Below are 14 crystals of space group P4/mmm. For each, the density of states near the Fermi level and maximum atomic spin moment are given. The values come from PBE calculations in SIESTA 5.4.2. The atomic positions and cells were relaxed with PBEsol before this step.

| crystal | DOS within 0.2 eV of the Fermi level (states/eV per atom) | max. spin moment of an atom (μB) |
|---|---|---|
| Sr2MnFeO6 | 0.21 | 2.9 |
| La2MnSiO6 | 0.23 | 3.0 |
| Sr2VFeO6 | 0.25 | 2.8 |
| VCdSeO2 | 0.30 | 0.9 |
| MnFePb2O6 | 0.35 | 2.9 |
| BaTi3O6 | 0.36 | 1.5 |
| MnGa | 0.45 | 2.5 |
| ZrTi2PbO6 | 0.51 | 0.7 |
| Ca2MnCoO6 | 0.57 | 2.4 |
| Fe3Ni2 | 0.64 | 2.5 |
| BaCaCr2O6 | 0.67 | 1.8 |
| Fe2Ni5Pt | 0.74 | 3.0 |
| Mn2AuIr | 1.01 | 3.5 |
| V2FeAu | 1.33 | 1.3 |

The maximum atomic spin moment does not predict the density of states near the Fermi level here. No clear tendency is visible. Crystals that contain manganese: 6 entries, mean maximum atomic spin moment 2.9 μB. All others: mean maximum atomic spin moment 1.8 μB.